**Change in volume per atom, distance to the site's neighbours and substitution energy for arsenic-doped crystals that contain sulfur**

This table holds change in volume per atom, distance to the site's neighbours and substitution energy of 16 arsenic-doped crystals that contain sulfur. None of it is measured. I calculated everything with PBE in VASP 6.6.1.

```
crystal,crystal structure,defect,change in volume (%),mean distance to neighbours (Å),substitution energy (eV)
ReMoTe2S2,Imm2,"As-doped, cell of 24 atoms",-0.80,2.6714,0.460
ZnS,wurtzite,"As-doped, cell of 36 atoms",0.88,2.4217,2.544
Zn5HgSe3S3,P3m1,"As-doped, cell of 36 atoms",0.58,2.5206,1.477
MgZn2SeS2,P3m1,"As-doped, +1.5% biaxial strain in the (0001) plane, cell of 24 atoms",0.62,2.4616,1.994
Be3Cd2TeS4,R3m,"As-doped, cell of 30 atoms",0.10,2.2443,1.609
CdS,I-4m2,"As-doped, −0.5% biaxial strain in the (001) plane, cell of 32 atoms",0.64,2.6067,2.280
Cd2SeS,P3m1,"As-doped, cell of 36 atoms",0.65,2.6156,2.127
Sn2SeS3,R-3m,"As-doped, cell of 24 atoms",0.77,2.7450,1.640
ZnCdSeS,P3m1,"As-doped, cell of 32 atoms",0.77,2.5566,2.212
Pb2SeS,R-3m,"As-doped, cell of 28 atoms",-1.19,2.9919,1.435
Cd3TeSeS,P3m1,"As-doped, cell of 36 atoms",0.18,2.6144,1.696
Li5CuSO2,P4/mmm,"As-doped, cell of 36 atoms",1.58,2.6723,3.106
Sn2Pb2SeS3,R3m,"As-doped, cell of 32 atoms",-0.74,2.9150,1.066
MgHgS2,R3m,"As-doped, cell of 28 atoms",1.11,2.5930,2.730
Zn6SeS5,P3m1,"As-doped, cell of 48 atoms",0.73,2.4266,2.367
Re3MoTe4S4,R3m,"As-doped, cell of 24 atoms",-0.75,2.6207,0.397
```

The substitution energy and the change in volume per atom tend to rise together in this table. One exception: As-doped CdS has a higher substitution energy than As-doped Sn2SeS3, 2.280 eV against 1.640 eV, but its change in volume per atom is smaller, 0.64 % against 0.77 %. As-doped Li5CuSO2 has the highest substitution energy in the table, 3.106 eV. As-doped Re3MoTe4S4 has the lowest, 0.397 eV. All defects here are neutral. Their energies refer to exchange of atoms with the pure elements.